**Electron affinity, minimum direct gap and ionisation energy in sheets that contain tellurium, calculated values**

This table covers 11 sheets that contain tellurium. It shows the electron affinity, minimum direct gap and ionisation energy of each. The values were computed with HSE06, using VASP. The structures used here come from a relaxation with rev-vdW-DF2.

| crystal | form | electron affinity (eV) | minimum direct gap (eV) | ionisation energy (eV) |
|---|---|---|---|---|
| Sb2Te2Se | 2 layers | 4.576 | 0.49 | 5.1 |
| Sb4Te3Se3 | 2 layers | 4.556 | 0.63 | 5.1 |
| PbSb2Te4 | 2 layers | 4.324 | 0.64 | 5.0 |
| ZnBi2Te4 | 2 layers | 4.310 | 0.91 | 5.0 |
| PbBi2Te4 | parallel, Te over Bi | 4.302 | 1.14 | 5.4 |
| SnSb2Te4 | single layer | 4.226 | 1.00 | 5.0 |
| GeBi2Te4 | 2 layers | 4.175 | 0.99 | 5.2 |
| GeSb2Te4 | 2 layers | 4.136 | 0.67 | 4.8 |
| MoTe2 | 2 layers | 3.729 | 1.56 | 5.2 |
| WMoTe4 | 2 layers | 3.617 | 1.47 | 5.0 |
| WTe2 | turned 180°, Te over W | 3.482 | 1.58 | 5.0 |

The minimum direct gap mostly falls as the electron affinity grows. A few crystals may break this pattern. An exception: PbBi2Te4 has an electron affinity of 4.302 eV, above the 4.136 eV of GeSb2Te4. Its minimum direct gap, 1.14 eV, is larger than the 0.67 eV of GeSb2Te4. The electron affinity ranges from 3.482 eV to 4.576 eV. The low end is WTe2. The high end is Sb2Te2Se.